The minimum direct gaps of crystals that contain sulfur

This table collects calculated minimum direct gaps for 9 crystals that contain sulfur. The calculations were carried out in GPAW with PBE. Prior to the calculations reported here, each structure was relaxed with r2SCAN. The mean atomic mass in the table is not a calculated result, as it follows directly from the chemical formula.

```
crystal,structure,mean atomic mass (u),minimum direct gap (eV)
Pb2TeS,Pmm2,143.51,0.5
Ge2TeS,Cm,76.23,0.6
BeAl2P2S,P-6m2,26.16,1.1
Ba2SO,P4/mmm,80.68,1.6
MgCdSeS,P3m1,61.94,1.7
ZnS,zinc blende,48.72,2.2
Sr2SO,P4/mmm,55.82,2.2
Ca2SO,P4/mmm,32.05,2.3
Mg2SO,P4/mmm,24.17,3.2
```

The data suggest that the mean atomic mass tends to decrease as the minimum direct gap increases, even if not every crystal follows this. Sr2SO and BeAl2P2S are a case where the tendency fails, since Sr2SO has the larger minimum direct gap (2.2 eV compared with 1.1 eV) but a mean atomic mass that is higher (55.82 u compared with 26.16 u). Averaged over the 4 crystals that contain oxygen, the minimum direct gap is 2.3 eV, compared with 1.2 eV for the rest.